# Point defects in crystals that contain magnesium and their calculated maximum gap near the Fermi level and substitution energy

The table below gives the maximum gap near the Fermi level and substitution energy of 11 point defects in crystals that contain magnesium. I calculated all values with PBE in VASP 6.6.1.

| crystal | crystal structure | defect | max. gap near the Fermi level (eV) | substitution energy (eV) |
|---|---|---|---|---|
| Mg2Zn3O5 | R3m | Al-doped, cell of 30 atoms | 0.97 | -2.55 |
| Mg5ZnO6 | P2/m | Al-doped, cell of 48 atoms | 3.37 | -0.99 |
| MgZnO2 | Ama2 | In-doped, cell of 32 atoms | 1.53 | 1.11 |
| Mg2Zr3O8 | P6_3mc | Ta-doped, cell of 26 atoms | 3.58 | 2.70 |
| CaMg2S3O12 | P6_3/m | Li-doped, cell of 36 atoms | 5.70 | 3.71 |
| Mg4GeSnO8 | P3m1 | Li-doped, cell of 28 atoms | 2.45 | 4.06 |
| MgRh2O4 | spinel | Cu-doped, cell of 56 atoms | 0.88 | 4.08 |
| Mg2Zn3CdO6 | P3m1 | H-doped, cell of 36 atoms | 0.49 | 4.83 |
| Mg4SiGeO8 | P3m1 | Sb-doped, cell of 28 atoms | 1.54 | 5.45 |
| SrMgF4 | Cmc2_1 | Na-doped, cell of 24 atoms | 6.72 | 5.89 |
| KMgF3 | cubic perovskite | Cu-doped, cell of 35 atoms | 4.55 | 6.41 |

I find no clear connection between the maximum gap near the Fermi level and the substitution energy of these crystals. Averaged over the 4 crystals that contain zinc, the maximum gap near the Fermi level is 1.59 eV. For the rest of the table, the mean is 3.63 eV. A similar maximum gap near the Fermi level need not mean a similar substitution energy. In-doped MgZnO2 and Sb-doped Mg4SiGeO8 have maximum gaps near the Fermi level of 1.53 eV and 1.54 eV, but substitution energies of 1.11 eV and 5.45 eV. Of the crystals in the table, Na-doped SrMgF4 has the largest maximum gap near the Fermi level (6.72 eV) and H-doped Mg2Zn3CdO6 the smallest (0.49 eV). I treat the defects as neutral and give their energies for exchange of atoms with the pure elements.